In the table below, 13 crystals that contain lead are listed together with their volume per atom, density, width of the top valence band and shortest interatomic distance, which were calculated with PBEsol using the unnamed plane-wave code.

```
crystal         structure  volume per atom (Å³)  density (g/cm³)  top valence band width (eV)  shortest distance (Å)
PbTiO3               P4mm                  12.7             7.93                         1.52                   1.76
PbZrO3                R3c                  14.2             8.09                         0.74                   2.04
BaPbO3               Imma                  15.7             8.32                         0.39                   2.18
PbBrF          PbFCl type                  20.9             8.11                         1.29                   2.52
CsPbF3   cubic perovskite                  22.3             5.91                         3.56                   2.41
PbS             rock salt                  25.7             7.73                         3.58                   2.95
PbSe            rock salt                  28.4             8.37                         3.32                   3.05
PbS              P6_3/mmc                  31.4             6.33                         2.02                   2.86
PbTe            rock salt                  33.4             8.32                         2.86                   3.22
PbS           zinc blende                  35.0             5.67                         2.03                   2.83
CsPbCl3  cubic perovskite                  35.5             4.18                         2.47                   2.81
PbI2            CdI2 type                  38.4             6.65                         1.30                   3.18
CsPbBr3  cubic perovskite                  40.5             4.76                         2.07                   2.94
```

The volume per atom ranges from 12.7 Å³ for PbTiO3 to 40.5 Å³ for CsPbBr3. As a rule, the crystals with the larger shortest interatomic distance are also those with the larger volume per atom.

PbS (rock salt) and CsPbCl3 run against this tendency. Although PbS (rock salt) has the larger shortest interatomic distance (2.95 Å, compared with 2.81 Å for CsPbCl3), its volume per atom of 25.7 Å³ is smaller than the 35.5 Å³ of CsPbCl3. Along PbS (rock salt) 25.7 Å³, PbSe 28.4 Å³, PbTe 33.4 Å³, where only one element moves down its group, each step is accompanied by a rise in the volume per atom. Although the shortest interatomic distance of PbS (rock salt) (2.95 Å) is close to that of CsPbBr3 (2.94 Å), their volume per atom differs clearly: 25.7 Å³ against 40.5 Å³.